## Calculated change in volume per atom, maximum gap near the Fermi level and distance to the site's neighbours for point defects in crystals that contain silicon

This table holds the change in volume per atom, maximum gap near the Fermi level and distance to the site's neighbours of 9 point defects in crystals that contain silicon, calculated with PBE in GPAW.

\begin{tabular}{lrrrrr}
\hline
crystal & crystal structure & defect & change in volume (\%) & max. gap near the Fermi level (eV) & mean distance to neighbours (Å) \\
\hline
Si3SnC4 & R3m & Ge-doped, cell of 32 atoms & -2.018 & 0.697 & 1.976 \\
SiGe & Cm & P-doped, cell of 30 atoms & -0.579 & 0.477 & 2.390 \\
ZnSiH6 & Imma & O-doped, cell of 32 atoms & -0.115 & 1.579 & 1.631 \\
Si11Sn & Cm & As-doped, cell of 36 atoms & 0.030 & 0.409 & 2.534 \\
Si2Ge & Pm & 6.25\% Ga & 0.839 & 0.350 & 2.441 \\
SiC & I-4m2 & 12.5\% B, +0.5\% biaxial strain in the (001) plane & 1.794 & 0.635 & 1.946 \\
VCoSi & half-Heusler & 25\% Ti & 1.990 & 0.491 & 2.415 \\
Si5GeSnC5 & R3 & In-doped, cell of 24 atoms & 3.647 & 1.005 & 2.172 \\
Si2N2O & Cmc2\_1 & 25\% Bi & 12.486 & 2.921 & 2.212 \\
\hline
\end{tabular}

On the whole, the maximum gap near the Fermi level is smaller where the distance to the site's neighbours is larger. One pair that does not fit is Si2N2O with 25% Bi (distance to the site's neighbours 2.212 Å, maximum gap near the Fermi level 2.921 eV) and SiC with 12.5% B (distance to the site's neighbours 1.946 Å, maximum gap near the Fermi level 0.635 eV). The distance to the site's neighbours of Si2N2O with 25% Bi is larger, and still its maximum gap near the Fermi level is larger. Si2N2O with 25% Bi has the largest maximum gap near the Fermi level in the table, 2.921 eV, and Si2Ge with 6.25% Ga has the smallest maximum gap near the Fermi level, 0.350 eV.